### Point defects in crystals that contain strontium: change in volume per atom and distance to the site's neighbours from calculation

CP2K calculations at the PBE level supplied the change in volume per atom and distance to the site's neighbours of the 12 point defects in crystals that contain strontium collected here.

```
crystal,crystal structure,defect,change in volume (%),mean distance to neighbours (Å)
Sr2CaO3,P-3m1,"16.7% N, −2.4% biaxial strain in the (0001) plane",1.8,2.60
SrNiAgAs2,I-4m2,"25% P, +2% biaxial strain in the (001) plane",-2.5,2.41
SrCaH4,P4/mmm,12.5% O,0.7,2.66
SrNbRu2Si2,P4mm,12.5% Bi,1.7,2.94
SrS,rock salt,"Sc-doped, cell of 32 atoms",-2.8,2.81
Sr3PbO,Pm-3m,"F-doped, cell of 35 atoms",1.2,2.75
Sr3SbN,Pm-3m,"Si-doped, cell of 35 atoms",-0.8,3.64
SrTiO3,cubic perovskite,"Bi-doped, cell of 40 atoms",0.1,2.76
SrCaSn,Pnma,12.5% Y,-2.2,3.71
SrCl2,Pnnm,"Br-doped, cell of 24 atoms",1.0,3.07
BaSrNb2O6,Fm-3m,"N-doped, cell of 30 atoms",0.2,1.98
SrAl2Si2,P-3m1,"In-doped, cell of 30 atoms",2.1,2.73
```

At the top stands SrCaSn with 12.5% Y, whose distance to the site's neighbours of 3.71 Å is the largest in the table. At the other end lies N-doped BaSrNb2O6, at 1.98 Å. In this table, distance to the site's neighbours and change in volume per atom show no clear relation. With distances to the site's neighbours of 2.81 Å and 2.76 Å, Sc-doped SrS and Bi-doped SrTiO3 are almost level in distance to the site's neighbours, but not in change in volume per atom, where they reach -2.8 % and 0.1 %.